## Bulk modulus, elastic constant C11, Young's modulus and entropy at 298 K of crystals that contain gallium: calculated values

This exercise uses calculated data for 11 crystals that contain gallium. The table gives bulk modulus, elastic constant C11, Young's modulus and entropy at 298 K, obtained with PBEsol in VASP 6.6.1.

| crystal | bulk modulus (GPa) | C11 (GPa) | Young's modulus (GPa) | entropy at 298 K (J/(K·mol of atoms)) |
|---|---|---|---|---|
| TaGaRu2 (Heusler) | 266 | 431.95 | 332.8 | 30 |
| GaPt3 (I4/mcm) | 247 | 370.05 | 199.8 | 40 |
| GaN (wurtzite) | 189 | 346.06 | 272.4 | 16 |
| CaGaSiH (P3m1) | 59 | 164.03 | 108.4 | 23 |
| Ga2BAs3 (P3m1) | 82 | 150.23 | 129.9 | 28 |
| GaInAsP (R3m) | 67 | 121.96 | 92.7 | 32 |
| Al2GaInP4 (P-42m) | 81 | 120.98 | 109.2 | 25 |
| SrGaSnH (P3m1) | 44 | 117.14 | 80.8 | 32 |
| GaInAs2 (R-3m) | 76 | 106.47 | 66.5 | 44 |
| GaAlSb2 (P-4m2) | 53 | 98.74 | 75.7 | 36 |
| Ga2InSb3 (I-4m2) | 48 | 86.06 | 65.8 | 41 |

The Young's modulus ranges from 65.8 GPa for Ga2InSb3 to 332.8 GPa for TaGaRu2. So TaGaRu2 has the highest value, and Ga2InSb3 has the lowest. There is a general trend between the elastic constant C11 and the Young's modulus. It is not strict, but a higher elastic constant C11 mostly means a higher Young's modulus. An example against the trend is GaPt3 compared with GaN. With 370.05 GPa against 346.06 GPa, GaPt3 has the higher elastic constant C11. Its Young's modulus, however, is lower: 199.8 GPa against 272.4 GPa. Split the table into two groups. The 4 crystals that contain indium have a mean Young's modulus of 83.5 GPa. The others have a mean of 171.4 GPa.